# Calculated band gaps for crystals that contain cadmium

The table lists the band gaps of 11 crystals that contain cadmium, calculated with PBE in FLEUR. Structural relaxation had been done earlier with PBEsol, and those structures were used as input. The mean atomic mass was not a result of the calculations. It followed directly from the formula.

```
crystal	structure	band gap (eV)	mean atomic mass (u)
Cd6Te5Se	Cm	0.6	116
SrCdSn2	Amm2	0.0	109
Cd4SeS3	P3m1	0.8	78
SrCd2P2	P-3m1	0.9	75
ZnCdSe2	R3m	0.7	84
Cd4SeS3	P-43m	1.0	78
Zn3CdSe2S2	Cmm2	1.3	66
CaZrCd4Sb4	P2/m	0.0	107
CdAg5Sn2	Pmm2	0.0	111
ZnInCdNi	P4mm	0.0	88
MgCdSe2	I-42d	1.6	74
```

As a tendency, the mean atomic mass was lower for crystals with a larger band gap. Cd6Te5Se was an exception when compared with CaZrCd4Sb4. Its band gap was larger, 0.6 eV against 0.0 eV, and yet its mean atomic mass was higher, 116 u against 107 u.